The following table holds results for 12 point defects in crystals that contain nickel, namely their maximum atomic spin moment and defect formation energy. These were computed with PBEsol in Quantum ESPRESSO 7.5.

| crystal | crystal structure | defect | max. spin moment of an atom (μB) | defect formation energy (eV) |
|---|---|---|---|---|
| VCoNiSi3 | R3m | Co-on-Si antisite (next to 3 Co and 1 Ni), cell of 24 atoms | 1.0 | 2.177 |
| Al4CoNiRu2 | R-3m | Ni-on-Al antisite (14-fold site), cell of 32 atoms | 0.6 | 2.065 |
| CoNi3 | I4/mmm | Ni vacancy (site 2 of 2), cell of 31 atoms | 1.8 | 1.867 |
| NiPd | WC type | Pd vacancy, cell of 35 atoms | 0.9 | 1.632 |
| BaAl9FeNi | P-6m2 | Fe-on-Al antisite (next to 8 Al and 2 Fe), cell of 24 atoms | 2.5 | 1.342 |
| Al2CoNi3 | P4mm | Ni vacancy (site 2 of 3), cell of 23 atoms | 1.0 | 1.047 |
| Ni | fcc | B interstitial, cell of 28 atoms | 0.6 | 0.436 |
| VNiSi | half-Heusler | V vacancy, cell of 23 atoms | 0.2 | 0.329 |
| AlCoNi | P3m1 | Ni-on-Co antisite, cell of 27 atoms | 1.2 | −0.240 |
| Al3CoNiIr | P4mm | Ir-on-Co antisite, cell of 24 atoms | 0.5 | −0.616 |
| CdNiO2 | R-3m | Cd-on-Ni antisite, cell of 28 atoms | 1.5 | −0.759 |
| CoNiO3 | R-3 | Li interstitial, cell of 41 atoms | 0.9 | −1.663 |

In this table, the defect formation energy and the maximum atomic spin moment show no clear relation to each other. At 2.5 μB, the maximum atomic spin moment of the Fe-on-Al antisite in BaAl9FeNi is the largest in this set, while the V vacancy in VNiSi has the smallest maximum atomic spin moment, 0.2 μB. Defect energies in this workflow are for neutral defects, where atoms are exchanged with the pure elements.